For 8 crystals that contain sulfur, the densities of states near the Fermi level were calculated with rev-vdW-DF2 in Quantum ESPRESSO. The results are listed in the table below. Unlike the calculated properties, the mean atomic mass requires nothing beyond the formula.

\begin{tabular}{lrrr}
\hline
crystal & structure & mean atomic mass (u) & DOS within 0.2 eV of the Fermi level (states/eV per atom) \\
\hline
Pt3Se5S & P3m1 & 112.5 & 0.20 \\
Hf2TeSeS2 & P3m1 & 104.6 & 0.35 \\
HgSnS2 & P4mm & 95.9 & 0.19 \\
NbPtSe2S2 & P3m1 & 85.0 & 0.43 \\
ZrWSe2S2 & P3m1 & 82.9 & 0.30 \\
TiPbSe2S2 & P3m1 & 79.5 & 0.31 \\
CoBiS3 & P4mm & 72.8 & 0.67 \\
Zn4Se3S & Pmm2 & 66.3 & 0.17 \\
\hline
\end{tabular}

In this set of crystals, density of states near the Fermi level and mean atomic mass appear to be unrelated.